# Computed outward shift of the neighbours and defect formation energy for carbon vacancies in crystals that contain nitrogen

The outward shift of the neighbours and defect formation energy of 7 carbon vacancies in crystals that contain nitrogen were computed with PET-OMat-S. UPET 0.3.1 was used for all runs, and the table shows the results.

| crystal | crystal structure | defect | mean outward shift of neighbours (Å) | defect formation energy (eV) |
|---|---|---|---|---|
| TaNb2CN2 | P-6m2 | C vacancy, +1.5% biaxial strain in the (0001) plane, cell of 23 atoms | 0.022 | 2.20 |
| ZrHfCN | P3m1 | C vacancy, cell of 35 atoms | 0.082 | 1.02 |
| Ti4C3N | R-3m | C vacancy (site 2 of 2), cell of 31 atoms | 0.077 | 0.96 |
| Ta4CN | P-3m1 | C vacancy, cell of 23 atoms | 0.023 | 2.70 |
| Zr3HfC3N | R3m | C vacancy (site 2 of 3), cell of 31 atoms | 0.068 | 1.66 |
| Ti4CN3 | P-3m1 | C vacancy, cell of 31 atoms | 0.060 | 1.88 |
| Hf3CN2 | P-3m1 | C vacancy, cell of 23 atoms | 0.060 | 2.11 |

The defect formation energy ranges from 0.96 eV for the C vacancy in Ti4C3N to 2.70 eV for the C vacancy in Ta4CN. Crystals with a higher defect formation energy mostly have a smaller outward shift of the neighbours. The C vacancy in ZrHfCN and the C vacancy in Ti4C3N break the tendency. With 1.02 eV, the C vacancy in ZrHfCN has a higher defect formation energy than the C vacancy in Ti4C3N, which has 0.96 eV. Yet the outward shift of the neighbours of the C vacancy in ZrHfCN, 0.082 Å, is larger than that of the C vacancy in Ti4C3N, 0.077 Å. The defects are neutral. Their energies are for atoms exchanged with the pure elements.